The following 7 crystals of three elements were calculated with PET-OMAD-S in UPET. The table gives their volume per atom and Young's modulus.

```
crystal           volume per atom (Å³)  Young's modulus (GPa)
ZrHf2N4 (R3m)                     13.1                 307.31
Ta6SnSb (F4_132)                  18.0                 204.11
TiTaW2 (Pmmm)                     16.1                 133.03
Si3Ge3Pb2 (Cm)                    25.4                  71.82
CdSiAs2 (Aem2)                    24.0                  71.81
ZnCdTe2 (R3m)                     31.1                  47.59
Cu4ICl3 (P-43m)                   20.3                  33.28
```

The volume per atom ranges from 13.1 Å³ for ZrHf2N4 to 31.1 Å³ for ZnCdTe2. The Young's modulus mostly decreases as the volume per atom increases, with some exceptions. The tendency does not hold for Si3Ge3Pb2 and Cu4ICl3. Although Si3Ge3Pb2 has a larger volume per atom (25.4 Å³ against 20.3 Å³), its Young's modulus is higher (71.82 GPa against 33.28 GPa).